### Results for crystals that contain cadmium: minimum direct gap and effective electron mass

The table lists the minimum direct gap and effective electron mass of 16 crystals that contain cadmium, calculated with LDA in SIESTA 5.4.2. Before these calculations, the structures had been relaxed with PBE. The mean atomic mass is not a result of the calculations. It follows directly from the chemical formula.

```json
[
  {"crystal": "Zn3CdO4 (P-4m2)", "mean atomic mass (u)": 47, "minimum direct gap (eV)": 0.329, "electron mass (mₑ)": 0.075},
  {"crystal": "ZnCd4Te5 (Imm2)", "mean atomic mass (u)": 115, "minimum direct gap (eV)": 0.490, "electron mass (mₑ)": 0.043},
  {"crystal": "Tl2CdSnTe4 (I-42m)", "mean atomic mass (u)": 144, "minimum direct gap (eV)": 0.495, "electron mass (mₑ)": 0.166},
  {"crystal": "ZnCdSeS (P3m1)", "mean atomic mass (u)": 72, "minimum direct gap (eV)": 0.608, "electron mass (mₑ)": 0.087},
  {"crystal": "Mg2Zn2CdO5 (R3m)", "mean atomic mass (u)": 37, "minimum direct gap (eV)": 0.649, "electron mass (mₑ)": 0.209},
  {"crystal": "MgZnCd2Te4 (Cm)", "mean atomic mass (u)": 103, "minimum direct gap (eV)": 0.868, "electron mass (mₑ)": 0.077},
  {"crystal": "Mg2Cd3Te4S (Cm)", "mean atomic mass (u)": 93, "minimum direct gap (eV)": 0.991, "electron mass (mₑ)": 0.103},
  {"crystal": "Al2CdSe4 (spinel)", "mean atomic mass (u)": 69, "minimum direct gap (eV)": 1.197, "electron mass (mₑ)": 0.074},
  {"crystal": "Mg3CdO4 (P-4m2)", "mean atomic mass (u)": 31, "minimum direct gap (eV)": 1.644, "electron mass (mₑ)": 0.293},
  {"crystal": "Zn4CdS5 (I-4m2)", "mean atomic mass (u)": 53, "minimum direct gap (eV)": 1.676, "electron mass (mₑ)": 0.146},
  {"crystal": "ScInCdO4 (Imma)", "mean atomic mass (u)": 48, "minimum direct gap (eV)": 1.777, "electron mass (mₑ)": 0.245},
  {"crystal": "HfCdO3 (Cm)", "mean atomic mass (u)": 68, "minimum direct gap (eV)": 2.087, "electron mass (mₑ)": 0.332},
  {"crystal": "CdSi2SnO7 (C2)", "mean atomic mass (u)": 36, "minimum direct gap (eV)": 2.572, "electron mass (mₑ)": 0.356},
  {"crystal": "Sc2CdO4 (spinel)", "mean atomic mass (u)": 38, "minimum direct gap (eV)": 2.623, "electron mass (mₑ)": 0.341},
  {"crystal": "Cs2Cd2Br3Cl3 (P-6m2)", "mean atomic mass (u)": 84, "minimum direct gap (eV)": 2.933, "electron mass (mₑ)": 0.343},
  {"crystal": "ZnAl4CdO8 (F-43m)", "mean atomic mass (u)": 30, "minimum direct gap (eV)": 3.103, "electron mass (mₑ)": 0.311}
]
```

The effective electron mass mostly follows the minimum direct gap: crystals with a larger minimum direct gap generally show a larger effective electron mass. Not every pair follows the tendency. Al2CdSe4 has the larger minimum direct gap (1.197 eV, compared with 0.495 eV for Tl2CdSnTe4), yet its effective electron mass is smaller (0.074 mₑ, compared with 0.166 mₑ).